Each of the 15 crystals that contain osmium in the table was calculated with PBEsol using GPAW 26.7.0, and the columns give their volume per atom and longitudinal speed of sound.

| crystal | structure | volume per atom (Å³) | longitudinal speed of sound (km/s) |
|---|---|---|---|
| OsTeSe | Pmn2_1 | 20.357 | 5.0 |
| OsP2 | Pnnm | 14.561 | 6.8 |
| Al2RhOs | Heusler | 13.328 | 6.1 |
| LuYAgOs | F-43m | 19.929 | 3.9 |
| AlOs2Mo | Heusler | 14.136 | 5.6 |
| TiOsTe | half-Heusler | 18.852 | 5.0 |
| HfOs | CsCl type | 16.762 | 4.7 |
| Al3GaOs2 | C2 | 13.900 | 5.8 |
| Al4Co3Os | Im-3m | 11.998 | 6.8 |
| OsSe2 | Pnnm | 18.166 | 5.3 |
| LuYOs4Si4 | Cmmm | 16.241 | 5.1 |
| Al4CoOs3 | Im-3m | 13.043 | 5.8 |
| OsPb | P2_13 | 18.592 | 3.4 |
| OsAs2 | Pnnm | 16.817 | 5.6 |
| TiOs | CsCl type | 14.343 | 5.8 |

With 18.852 Å³ and 18.592 Å³, TiOsTe and OsPb are close in volume per atom, yet their longitudinal speed of sound is 5.0 km/s and 3.4 km/s respectively. On the whole, the longitudinal speed of sound is lower where the volume per atom is larger. The trend does not hold for OsP2 and Al4CoOs3. With 14.561 Å³, OsP2 has the larger volume per atom (against 13.043 Å³ for Al4CoOs3), but its longitudinal speed of sound is higher: 6.8 km/s against 5.8 km/s. A further exception is found for OsTeSe and OsPb. The volume per atom of OsTeSe is larger (20.357 Å³ against 18.592 Å³), yet its longitudinal speed of sound is higher (5.0 km/s against 3.4 km/s). The mean longitudinal speed of sound is 6.0 km/s for the 5 crystals that contain aluminium and 5.1 km/s for all other crystals in the table.